Crystals of space group P4/mmm and their formation energy, mean nearest-neighbour distance, density of states near the Fermi level and density

The following table gives formation energy, mean nearest-neighbour distance, density of states near the Fermi level and density for 9 crystals of space group P4/mmm. Each value is a calculated one. The method is r2SCAN, and the program is GPAW.

```
crystal,formation energy (eV/atom),mean nearest-neighbour distance (Å),DOS within 0.2 eV of the Fermi level (states/eV per atom),density (g/cm³)
ZnCuH2,0.5561,1.9154,0.22,6.3
Cu2AuSn,0.0350,2.7847,0.29,11.6
LiCuH2,-0.0957,1.8182,0.12,3.8
Pt2TeSe,-0.1201,2.6956,0.49,12.5
HgSnTeS,-0.1520,2.8488,0.22,7.4
CsCu4As3,-0.1554,2.5647,0.48,6.1
TiTa2Nb2Ru5,-0.4106,2.6913,0.82,11.7
CrMoO6,-1.5362,1.8270,0.43,4.0
ZrRuPb2O6,-1.8703,2.1643,0.23,8.7
```

HgSnTeS has the largest mean nearest-neighbour distance in the table, 2.8488 Å. LiCuH2 has the smallest, 1.8182 Å. Crystals with a larger mean nearest-neighbour distance mostly have a higher density as well. HgSnTeS and TiTa2Nb2Ru5 go against this trend. HgSnTeS has the larger mean nearest-neighbour distance of the two, 2.8488 Å against 2.6913 Å. Yet its density is lower: 7.4 g/cm³ against 11.7 g/cm³.